For 8 point defects in crystals that contain aluminium, the table gives the maximum shift of a host atom, outward shift of the neighbours, maximum gap near the Fermi level and defect formation energy as calculated with PBE. The calculations were run in GPAW.

```
crystal     crystal structure                                                                              defect  max. shift of a host atom (Å)  mean outward shift of neighbours (Å)  max. gap near the Fermi level (eV)  defect formation energy (eV)
AlGaS3                   C2/m                                 S vacancy (next to 3 Al and 1 Ga), cell of 29 atoms                          0.897                                −0.004                               1.276                          2.31
AlGa2As3                I-4m2  As vacancy (next to 4 Ga), +1% biaxial strain in the (001) plane, cell of 29 atoms                          0.530                                −0.101                               0.845                          3.34
AlH3                    Fd-3m                                                        Al vacancy, cell of 63 atoms                          0.370                                −0.361                               2.050                          7.43
YAl2InN4                P-42m                                                  Al-on-Y antisite, cell of 32 atoms                          0.250                                −0.249                               1.275                         −0.10
Ba3AlAs3                 Cmce                                                 As-on-Al antisite, cell of 28 atoms                          0.163                                 0.121                               0.442                          1.65
Al3InN4                 Pm-3m                                                 Al-on-In antisite, cell of 32 atoms                          0.116                                −0.116                               2.006                         −4.93
Li2AlGaTe4                I-4                                                 Al-on-Ga antisite, cell of 32 atoms                          0.018                                −0.015                               1.785                         −0.33
GaAlAs2                Pmc2_1                                                 Al-on-Ga antisite, cell of 32 atoms                          0.017                                −0.013                               0.929                         −0.29
```

The Al vacancy in AlH3 has the highest defect formation energy in the table, 7.43 eV, and the Al-on-In antisite in Al3InN4 the lowest, −4.93 eV. On the whole, the defect formation energy tends to be higher where the maximum shift of a host atom is larger. The S vacancy in AlGaS3 and the Al vacancy in AlH3 go against this. The maximum shift of a host atom of the S vacancy in AlGaS3 is larger (0.897 Å against 0.370 Å), but its defect formation energy is lower than that of the Al vacancy in AlH3 (2.31 eV against 7.43 eV).

For these energies, the defects are taken as neutral, and any atoms added or removed are exchanged with the pure elements.